Computed substitution energy and maximum gap near the Fermi level across point defects in crystals that contain aluminium

Listed here are 15 point defects in crystals that contain aluminium with their substitution energy and maximum gap near the Fermi level, each obtained from a PBE calculation in VASP 6.6.1.

| crystal | crystal structure | defect | substitution energy (eV) | max. gap near the Fermi level (eV) |
|---|---|---|---|---|
| Al4PN3 | Pm | O-doped, +1.5% biaxial strain in the (001) plane, cell of 32 atoms | -0.91 | 0.2 |
| AlP | Imm2 | S-doped, +0.8% biaxial strain in the (110) plane, cell of 32 atoms | 0.39 | 1.4 |
| Al2CS | R3m | As-doped, −2% biaxial strain in the (0001) plane, cell of 28 atoms | 0.54 | 0.6 |
| AlBi3O6 | R3 | Ge-doped, cell of 30 atoms | 1.02 | 1.9 |
| Al2In3P5 | R3m | Sb-doped, cell of 30 atoms | 1.07 | 0.7 |
| Al2S3 | Cc | Cl-doped, cell of 30 atoms | 1.20 | 1.6 |
| AlAgSe2 | I2_12_12_1 | Pb-doped, −1.5% biaxial strain in the (100) plane, cell of 32 atoms | 1.42 | 0.9 |
| GaAlAs2 | P-4m2 | Sn-doped, +2% biaxial strain in the (001) plane, cell of 32 atoms | 1.57 | 0.5 |
| Al7As6P | Imm2 | Cd-doped, cell of 28 atoms | 1.60 | 1.4 |
| Al2GaN3 | P6_3mc | Sn-doped, cell of 48 atoms | 3.49 | 2.4 |
| AlInO3 | R3c | Ge-doped, cell of 40 atoms | 4.97 | 2.0 |
| Al5GaN6 | Cm | Sn-doped, cell of 24 atoms | 5.36 | 2.5 |
| ScAlO3 | R32 | N-doped, cell of 40 atoms | 5.56 | 3.0 |
| Al4GaInN6 | P3m1 | Hg-doped, cell of 36 atoms | 6.62 | 1.4 |
| Al2O3 | R3m | Cd-doped, cell of 35 atoms | 8.08 | 3.4 |

Crystals with a higher substitution energy mostly have a larger maximum gap near the Fermi level as well, though not in every case. The trend does not hold for Sn-doped GaAlAs2 and S-doped AlP. Although Sn-doped GaAlAs2 has the higher substitution energy (1.57 eV against 0.39 eV), its maximum gap near the Fermi level is smaller: 0.5 eV against 1.4 eV. Of the crystals listed, 4 contain oxygen. Their mean maximum gap near the Fermi level is 2.6 eV, while the remaining ones average 1.2 eV.